Ionisation energy, electron affinity and band gap of films that contain nitrogen

Calculated ionisation energy, electron affinity and band gap for 6 films that contain nitrogen. Method: HSE06+D3(BJ). Code: the unnamed code. Structures were relaxed beforehand with a different method, PBEsol.

| crystal | crystal structure | film | ionisation energy (eV) | electron affinity (eV) | band gap (eV) |
|---|---|---|---|---|---|
| AlN(001) | rock salt | 10.1 Å | 5.4 | 1.07 | 4.3 |
| Y2ScGaN4(11-20) | R3m | 8.2 Å | 3.5 | 1.94 | 1.6 |
| YSc3InN5(110) | I4mm | 6.9 Å | 4.0 | 2.08 | 2.0 |
| Sc5AlN6(100) | C2/m | 6.6 Å | 3.7 | 2.21 | 1.5 |
| Sc4InN5(100) | C2/m | 18.4 Å | 3.6 | 3.18 | 0.5 |
| SiGeSnN4(010) | P2_1/m | 7.8 Å | 6.3 | 5.11 | 1.2 |

As electron affinity goes up, band gap mostly goes down. A few rows do not fit. YSc3InN5(110) is an exception with respect to Y2ScGaN4(11-20). Its electron affinity is larger (2.08 eV against 1.94 eV), but its band gap is larger (2.0 eV against 1.6 eV). The electron affinity of SiGeSnN4(010) is the largest here, 5.11 eV. That of AlN(001) is the smallest, 1.07 eV.